# Elastic constant C13, effective electron mass, transverse speed of sound and lattice parameter a of crystals of space group P3m1 that contain phosphorus

The table holds calculated elastic constant C13, effective electron mass, transverse speed of sound and lattice parameter a for 15 crystals of space group P3m1 that contain phosphorus. The method was PBE, and the program was VASP 6.6.1.

| crystal | C13 (GPa) | electron mass (mₑ) | transverse speed of sound (km/s) | a (Å) |
|---|---|---|---|---|
| K2Pb2SbP | 12.4 | 0.3 | 1.49 | 4.44 |
| Mg2PBr | 22.1 | 0.2 | 2.58 | 3.99 |
| Al4SbAs2P | 30.7 | 0.2 | 3.23 | 4.09 |
| Li3LaAsP | 22.8 | 0.3 | 3.24 | 4.29 |
| Al2Ga4As3P3 | 29.7 | 0.1 | 3.29 | 3.96 |
| AlGaInP3 | 36.1 | 0.1 | 3.34 | 3.99 |
| Al2Ga3InP6 | 36.1 | 0.1 | 3.55 | 3.95 |
| Al2InP3 | 38.6 | 0.4 | 3.56 | 4.00 |
| Al3As2P | 35.9 | 0.3 | 3.63 | 4.00 |
| AlGa2P3 | 36.5 | 0.4 | 3.80 | 3.89 |
| Al3AsP2 | 38.8 | 0.3 | 4.01 | 3.95 |
| GaBP2 | 35.2 | 0.3 | 4.62 | 3.52 |
| B3SbAsP | 37.4 | 0.3 | 4.77 | 3.46 |
| AlBP2 | 42.5 | 0.3 | 5.27 | 3.52 |
| B2PN | 55.4 | 0.4 | 7.70 | 2.90 |

The transverse speed of sound ranges from 1.49 km/s for K2Pb2SbP to 7.70 km/s for B2PN. Crystals with a higher transverse speed of sound mostly have a higher elastic constant C13 as well. Not every pair follows the trend. Take GaBP2 and Al2InP3, with a transverse speed of sound of 4.62 km/s and 3.56 km/s. The elastic constant C13 values are 35.2 GPa and 38.6 GPa. So the elastic constant C13 of GaBP2 is lower, against the trend. 4 crystals in the table contain boron. Their mean transverse speed of sound is 5.59 km/s. The other crystals have a mean transverse speed of sound of 3.25 km/s.